**Table: refractive index, transverse speed of sound and lattice parameter b of crystals of space group P2/m that contain oxygen**

Below are the refractive index, transverse speed of sound and lattice parameter b of 8 crystals of space group P2/m that contain oxygen. None of these values is measured: each was calculated with PBEsol, using VASP.

| crystal | long-wavelength refractive index | transverse speed of sound (km/s) | b (Å) |
|---|---|---|---|
| TaSbO5 | 2.21 | 3.231 | 3.78 |
| ZrHf3O8 | 2.20 | 3.505 | 3.21 |
| ScAlCu2O4 | 2.45 | 3.527 | 3.03 |
| HfGeSn2O8 | 2.15 | 3.675 | 3.14 |
| Hf2SiGeO8 | 2.12 | 4.019 | 3.00 |
| Mg4ZnCdO6 | 1.98 | 4.109 | 3.04 |
| Mg4GeSnO8 | 1.88 | 4.380 | 3.00 |
| Mg4TiSnO8 | 2.00 | 4.552 | 3.01 |

Mg4TiSnO8 has the highest transverse speed of sound in the table, at 4.552 km/s, whereas the lowest transverse speed of sound belongs to TaSbO5, at 3.231 km/s. There is a general tendency for the refractive index to fall as the transverse speed of sound rises: a higher transverse speed of sound mostly goes with a lower refractive index. The trend does not hold everywhere. Compare ScAlCu2O4 and TaSbO5, with a transverse speed of sound of 3.527 km/s and 3.231 km/s respectively. Although ScAlCu2O4 has the higher transverse speed of sound, its refractive index of 2.45 is higher than the 2.21 found for TaSbO5.